Calculated shear modulus, volume per atom and elastic constant C11 of crystals of three elements

Calculations with MACE-MPA-0 in MACE provided the shear modulus, volume per atom and elastic constant C11 for the 11 crystals of three elements in the following table.

| crystal | structure | shear modulus (GPa) | volume per atom (Å³) | C11 (GPa) |
|---|---|---|---|---|
| GeSnPb2 | P-4m2 | 8 | 35.5 | 40.5 |
| CdGeAs2 | I-42d | 19 | 26.3 | 78.6 |
| ScRhSe | half-Heusler | 33 | 19.0 | 152.4 |
| HoOs2Ge2 | I4/mmm | 57 | 18.0 | 217.6 |
| Al3Pt4Ir | P3m1 | 61 | 14.9 | 253.5 |
| HfCo2Ge | P4/mmm | 40 | 14.0 | 165.9 |
| TiNiSi | P4/nmm | 73 | 13.4 | 204.8 |
| AlCo2Ag | P-6m2 | 51 | 13.4 | 225.7 |
| LuSc2N3 | P-3m1 | 160 | 12.1 | 407.9 |
| Hf2WC3 | I4/mmm | 209 | 11.7 | 611.0 |
| TaV3C4 | P-6m2 | 55 | 11.4 | 258.8 |

At 209 GPa, the shear modulus of Hf2WC3 is the highest in the table, while GeSnPb2 has the lowest, 8 GPa. Crystals with a higher elastic constant C11 mostly have a higher shear modulus as well. Compared with TiNiSi, TaV3C4 has the higher elastic constant C11 (258.8 GPa against 204.8 GPa), but its shear modulus, 55 GPa, is lower than the 73 GPa of TiNiSi. The 4 crystals that contain germanium have a mean shear modulus of 31 GPa, while the others average 92 GPa.